## Selenium-doped crystals: substitution energy, distance to the site's neighbours and change in volume per atom

Calculations with MACE-MPA-0, carried out in MACE 0.3.16, yielded the substitution energy, distance to the site's neighbours and change in volume per atom of the 19 selenium-doped crystals shown in the table.

```
crystal    crystal structure                                                              defect  substitution energy (eV)  mean distance to neighbours (Å)  change in volume (%)
Al2InAsP2               P3m1                                          Se-doped, cell of 54 atoms                      -0.3                           2.6322                 0.059
Ga2InAsP2               Imm2                                          Se-doped, cell of 30 atoms                      -0.3                           2.6525                 0.127
SiB3                    Imma                                          Se-doped, cell of 64 atoms                      -0.3                           2.0308                 0.198
Ga2PN                     Cm                                          Se-doped, cell of 32 atoms                      -0.2                           2.4805                 0.821
Ba2CuHgS4             P4/mmm                                          Se-doped, cell of 32 atoms                      -0.1                           2.4665                 0.761
MnCd2S3                 P3m1                                          Se-doped, cell of 24 atoms                       0.2                           2.6198                 1.219
CaS              zinc blende                                          Se-doped, cell of 32 atoms                       0.2                           2.8522                 0.982
MnS                     R-3m                                          Se-doped, cell of 28 atoms                       0.4                           2.6601                 1.731
Cu4SnP10                 R3m                                          Se-doped, cell of 30 atoms                       0.4                           2.4143                 0.942
NbSnS2              P6_3/mmc                                          Se-doped, cell of 32 atoms                       0.5                           2.5978                 1.006
BAs                 wurtzite  Se-doped, −2% biaxial strain in the (0001) plane, cell of 36 atoms                       0.5                           2.1489                 0.271
MgZn2S3                 P3m1                                          Se-doped, cell of 48 atoms                       0.5                           2.4928                 0.734
LaY4N5                  R-3m                                          Se-doped, cell of 30 atoms                       0.6                           2.7239                 3.896
ZrOsP                  P-62m                                          Se-doped, cell of 27 atoms                       1.8                           2.6383                 1.016
LaCl3                 P6_3/m                                          Se-doped, cell of 24 atoms                       2.3                           3.3583                 0.733
BaSrCl2F2               Imma                                          Se-doped, cell of 24 atoms                       2.7                           3.2904                 1.344
Si2GeN4               P2_1/m                                          Se-doped, cell of 28 atoms                       3.8                           2.3042                 3.375
Zr3O                    R-3c                                          Se-doped, cell of 32 atoms                       4.6                           2.5522                 2.478
BN                  wurtzite                                          Se-doped, cell of 48 atoms                      10.2                           1.7952                 3.983
```

The largest change in volume per atom in the table is found for Se-doped BN (3.983 %), the smallest for Se-doped Al2InAsP2 (0.059 %). In most cases, the substitution energy is higher where the change in volume per atom is larger.

The tendency is not followed by Se-doped MnCd2S3 and Se-doped LaCl3. Although the change in volume per atom of Se-doped MnCd2S3 is larger (1.219 % against 0.733 %), its substitution energy is lower than that of Se-doped LaCl3 (0.2 eV against 2.3 eV). Crystals that contain nitrogen, 4 in number, average 3.019 % in change in volume per atom, while the remaining crystals average 0.907 %.

Only neutral defects are considered, and the exchange of atoms is taken to be with the pure elements.